Data set of formation energy, band gap and mean nearest-neighbour distance for crystals that contain selenium

Here you will find calculated values of the formation energy, band gap and mean nearest-neighbour distance for 12 crystals that contain selenium. The calculations were done with r2SCAN+D3(BJ) in VASP.

| crystal | structure | formation energy (eV/atom) | band gap (eV) | mean nearest-neighbour distance (Å) |
|---|---|---|---|---|
| Zr2SeS3 | P-3m1 | -1.793 | 0.9 | 2.58 |
| ZrHfTa2Se8 | P2/m | -1.209 | 0.0 | 2.61 |
| HfWSeS3 | P3m1 | -1.168 | 0.0 | 2.50 |
| MgZnSe2 | P3m1 | -1.127 | 2.3 | 2.47 |
| Hf2Te3Se | Cm | -1.124 | 0.0 | 2.77 |
| Sc8TeSe3 | P3m1 | -1.055 | 0.0 | 2.82 |
| W2SeS3 | P2/m | -0.886 | 1.1 | 2.42 |
| ZnSe | zinc blende | -0.828 | 1.9 | 2.44 |
| TiPt2Se4S2 | Cm | -0.735 | 0.6 | 2.44 |
| GeSnSe3S | P3m1 | -0.324 | 0.4 | 2.59 |
| BiSbTe2Se | R3m | -0.272 | 0.3 | 3.01 |
| NbTlTe2Se2 | P-6m2 | -0.151 | 0.0 | 2.82 |

The band gap and the mean nearest-neighbour distance tend to run in opposite directions here: a larger band gap usually comes with a smaller mean nearest-neighbour distance. Compare BiSbTe2Se with ZrHfTa2Se8. Although BiSbTe2Se has the larger band gap (0.3 eV, against 0.0 eV for ZrHfTa2Se8), its mean nearest-neighbour distance of 3.01 Å is larger than the 2.61 Å of ZrHfTa2Se8. The same kind of exception appears for MgZnSe2 and W2SeS3. Although MgZnSe2 has the larger band gap, with 2.3 eV against 1.1 eV, the mean nearest-neighbour distance of MgZnSe2 is larger, at 2.47 Å compared with 2.42 Å for W2SeS3.